Here I collect 9 crystals of space group P3_221 together with their Debye temperature and shear modulus. All values come from my own PBEsol calculations in GPAW 26.7.0.

```
crystal,elastic Debye temperature (K),shear modulus (GPa)
AlNO4,537.2,35
SiO2,535.4,38
GeO2,321.6,23
SiS2,317.3,17
Se,219.7,20
S,209.8,7
Te,198.2,24
SiSe2,185.9,11
HgTe,138.9,15
```

At one end of the range in shear modulus stands SiO2 with 38 GPa, at the other S with 7 GPa. On the whole, crystals with a higher Debye temperature also have a higher shear modulus, though the rule is not strict. Not every pair fits. For SiS2 and Te the Debye temperature is 317.3 K and 198.2 K, the shear modulus 17 GPa and 24 GPa, so SiS2 has the lower shear modulus in spite of its higher Debye temperature. Going down the group in the series SiO2 38 GPa, SiS2 17 GPa, SiSe2 11 GPa, the shear modulus falls at every step.